Table of volume per atom, extinction coefficient at 193 nm and band gap for crystals of three elements

The table below lists volume per atom, extinction coefficient at 193 nm and band gap for 13 crystals of three elements. All values were calculated with HSE06 in VASP 6.6.1.

| crystal | volume per atom (Å³) | extinction coefficient at 193 nm | band gap (eV) |
|---|---|---|---|
| Be4SO3 (Imma) | 8.9 | 0.03 | 5.5 |
| SiSn6O8 (F-43m) | 18.6 | 1.38 | 2.2 |
| Mg2ZnAs2 (P3m1) | 20.1 | 2.72 | 1.0 |
| MgSiO3 (R-3) | 8.7 | 0.00 | 8.2 |
| Mg3ZnSe4 (P-43m) | 25.5 | 1.60 | 3.2 |
| Sc3Ga5N8 (I-4m2) | 12.5 | 1.59 | 3.4 |
| Ge3PbTe4 (R3m) | 30.4 | 2.13 | 0.9 |
| CaAg2S2 (P-3m1) | 20.9 | 1.50 | 1.9 |
| YAlO3 (cubic perovskite) | 9.9 | 0.20 | 4.4 |
| LaAlO3 (cubic perovskite) | 10.8 | 0.03 | 4.9 |
| Ba3CdO4 (Amm2) | 20.1 | 0.29 | 1.6 |
| Mg5ZnO6 (P-6m2) | 11.1 | 0.20 | 4.4 |
| CuBS2 (I-42d) | 14.1 | 1.84 | 2.8 |

The extinction coefficient at 193 nm ranges from 0.00 for MgSiO3 to 2.72 for Mg2ZnAs2. Band gap and extinction coefficient at 193 nm mostly move in opposite directions. Where the band gap is larger, the extinction coefficient at 193 nm is usually lower. Mg3ZnSe4 is one case that doesn't fit. Its band gap of 3.2 eV is larger than the 1.6 eV of Ba3CdO4. Its extinction coefficient at 193 nm of 1.60 is higher than the 0.29 of Ba3CdO4. Likewise, Sc3Ga5N8 and SiSn6O8 do not follow it. For band gap, Sc3Ga5N8 comes out at 3.4 eV and SiSn6O8 at 2.2 eV, so Sc3Ga5N8 has the larger band gap. For extinction coefficient at 193 nm, Sc3Ga5N8 gives 1.59 and SiSn6O8 gives 1.38, so the extinction coefficient at 193 nm of Sc3Ga5N8 is higher. 7 crystals in the table contain oxygen. Their mean extinction coefficient at 193 nm is 0.30, against 1.90 for the others.